Calculated density of states near the Fermi level and change in volume per atom of point defects in crystals that contain selenium

This table holds density of states near the Fermi level and change in volume per atom of 11 point defects in crystals that contain selenium, all worked out by calculation in VASP with r2SCAN+rVV10.

```
crystal      crystal structure                                            defect  DOS within 0.4 eV of the Fermi level (states/eV per atom)  change in volume (%)
NbWSe3S                   P3m1                                          16.7% As                                                       0.56                 -0.24
NbW3Se8                   Pmm2                                           12.5% P                                                       0.43                 -1.49
TiMo3Te6Se2               P3m1                                          11.1% Sb                                                       0.38                  2.77
TaSe2                CdI2 type  25% P, −2.25% biaxial strain in the (0001) plane                                                       0.37                 -3.83
Pt4Se7S                     Pm                        Fe-doped, cell of 24 atoms                                                       0.32                 -5.37
NbWSe4                   P-3m1                                          16.7% Bi                                                       0.31                  2.47
PtSe2                CdI2 type                                          16.7% Mg                                                       0.30                 -2.24
Pt2Se3S                   P3m1                        Fe-doped, cell of 24 atoms                                                       0.21                 -3.57
TaWMo2Se8                P-6m2                        Cr-doped, cell of 36 atoms                                                       0.21                 -0.53
Cd2TeSe                 P4/nmm                                          6.25% Ga                                                       0.17                 -0.45
SiPbSe3                    R3m                                            25% Ga                                                       0.12                 -1.54
```

Of the crystals listed, TiMo3Te6Se2 with 11.1% Sb has the largest change in volume per atom (2.77 %). The smallest belongs to Fe-doped Pt4Se7S (-5.37 %). The change in volume per atom and the density of states near the Fermi level appear unrelated across this table.